The table below lists the band gap and volume per atom of 8 crystals of space group R-3m, all calculated with r2SCAN in the unnamed code.

| crystal | band gap (eV) | volume per atom (Å³) |
|---|---|---|
| Sr2SeO | 2.38 | 23.33 |
| Ca2SeO | 2.11 | 19.35 |
| Ba2SeO | 2.10 | 28.05 |
| SiC | 0.69 | 10.95 |
| V | 0.00 | 13.65 |
| P | 0.00 | 14.46 |
| Te | 0.00 | 32.39 |
| Ta | 0.00 | 21.81 |

In this table there is no clear relation between band gap and volume per atom.